Effective electron mass, density, band gap and effective hole mass of crystals that contain zinc

Here are 10 crystals that contain zinc. For each I give the effective electron mass, density, band gap and effective hole mass as I calculated them at the PW91 level with SIESTA.

| crystal | electron mass (mₑ) | density (g/cm³) | band gap (eV) | hole mass (mₑ) |
|---|---|---|---|---|
| Mg6ZnS7 (R-3m) | 0.39 | 2.87 | 1.93 | 0.9 |
| ZnCdHg2S4 (Pm) | 0.07 | 5.86 | 0.45 | 0.2 |
| ZnH2SO5 (P-1) | 0.49 | 3.34 | 4.39 | 2.3 |
| MgZn2O3 (P6_3mc) | 0.22 | 4.61 | 1.49 | 0.7 |
| Mg2Zn2CdO5 (R3m) | 0.20 | 4.67 | 0.86 | 1.0 |
| ScZnTlO4 (R3m) | 0.22 | 6.58 | 0.94 | 1.4 |
| Zn3CdO4 (Cm) | 0.10 | 5.76 | 0.45 | 0.3 |
| ZnIn4CdSe8 (C2) | 0.11 | 5.21 | 0.80 | 0.7 |
| MgZn3O4 (Cm) | 0.21 | 4.79 | 1.43 | 0.7 |
| Zn4HgS5 (R3m) | 0.14 | 4.77 | 0.92 | 0.5 |

As far as I can see, density tends to drop as band gap rises in this set. ScZnTlO4 and ZnIn4CdSe8 don't fit the trend. Although ScZnTlO4 has the larger band gap (0.94 eV versus 0.80 eV), its density is higher: 6.58 g/cm³ against 5.21 g/cm³. MgZn3O4 is another exception: its band gap is larger than that of Mg2Zn2CdO5 (1.43 eV against 0.86 eV), yet its density is higher (4.79 g/cm³ against 4.67 g/cm³).